Energy above the bulk, mean nearest-neighbour distance and band gap across sheets that contain indium

Values for energy above the bulk, mean nearest-neighbour distance and band gap of 15 sheets that contain indium come from r2SCAN+D3(BJ) calculations run in VASP 6.6.1.

| crystal | form | energy above the bulk (J/m²) | mean nearest-neighbour distance (Å) | band gap (eV) |
|---|---|---|---|---|
| ScInSe3 | 2 layers | 0.48 | 2.58 | 0.00 |
| In2Te3 | 3 layers | 0.35 | 2.93 | 0.00 |
| In2BiAs | single layer | 0.57 | 2.84 | 0.00 |
| GaIn2SeS3 | single layer | 0.29 | 2.45 | 0.00 |
| InBi2SbTe6 | single layer | 0.32 | 3.00 | 0.75 |
| GaInSe2 | 4 layers | 0.28 | 2.56 | 0.92 |
| GaIn5Te3Se3 | 2 layers | 0.25 | 2.64 | 1.39 |
| In4Te2SeS | single layer | 0.25 | 2.70 | 1.41 |
| In2S3 | single layer | 0.29 | 2.57 | 1.46 |
| GaIn3Se2S2 | 2 layers | 0.26 | 2.49 | 1.60 |
| In6Te2Se3S | single layer | 0.22 | 2.65 | 1.92 |
| Ga4In2Se3S3 | 2 layers | 0.27 | 2.41 | 1.93 |
| Ga2In2SeS3 | 2 layers | 0.27 | 2.39 | 1.95 |
| In6Se5S | single layer | 0.25 | 2.61 | 2.07 |
| In4Se3S | single layer | 0.25 | 2.60 | 2.09 |

A larger band gap usually goes with a lower energy above the bulk. Compare Ga4In2Se3S3 and GaIn5Te3Se3: the band gap of Ga4In2Se3S3 is larger (1.93 eV against 1.39 eV), while its energy above the bulk is higher (0.27 J/m² against 0.25 J/m²). Ga2In2SeS3 is likewise an exception. Compared with In4Te2SeS, it has the larger band gap (1.95 eV against 1.41 eV), while its energy above the bulk (0.27 J/m²) is higher than that of In4Te2SeS (0.25 J/m²). For the 9 entries that contain sulfur, the band gap averages 1.60 eV. The remaining ones average 0.51 eV.